# Results for point defects in crystals that contain molybdenum: distance to the site's neighbours and change in volume per atom

Each row gives distance to the site's neighbours and change in volume per atom for one of 14 point defects in crystals that contain molybdenum. The values come from PET-OMAD-S calculations in UPET.

```
crystal     crystal structure                                              defect  mean distance to neighbours (Å)  change in volume (%)
Re3MoTe4S4                R3m                          Sb-doped, cell of 24 atoms                            2.766                  0.33
MoH                  P4_2/mmc                                             12.5% F                            2.040                  5.62
MoGe2                    Pnma                                            6.25% Si                            2.752                 -0.60
WMo2Si6                  C222                           V-doped, cell of 36 atoms                            2.573                 -0.56
MoSi                    P2_13                                              25% Ga                            2.800                  1.87
CsMo3Se3               P6_3/m                          Cl-doped, cell of 28 atoms                            2.600                 -0.02
AlPtMo6                  Pm-3                          Ag-doped, cell of 32 atoms                            2.787                  0.22
Mo3Ge                   Pm-3n                                             4.17% W                            2.852                  0.11
GaMo2C               P6_3/mmc  12.5% Sn, +1.2% biaxial strain in the (0001) plane                            2.945                  1.10
NbMoN2                   Pmm2                                             12.5% C                            2.186                  0.38
NbMo2                   P-3m1                                              25% Ta                            2.756                  0.06
Al5CuWMo               P4/mmm                          Sn-doped, cell of 32 atoms                            2.861                  1.69
TaMoC2                  P-6m2                                            11.1% Nb                            2.265                  0.00
MoN                  P6_3/mmc                                             6.25% O                            2.229                  0.45
```

No clear link between the change in volume per atom and the distance to the site's neighbours is seen here.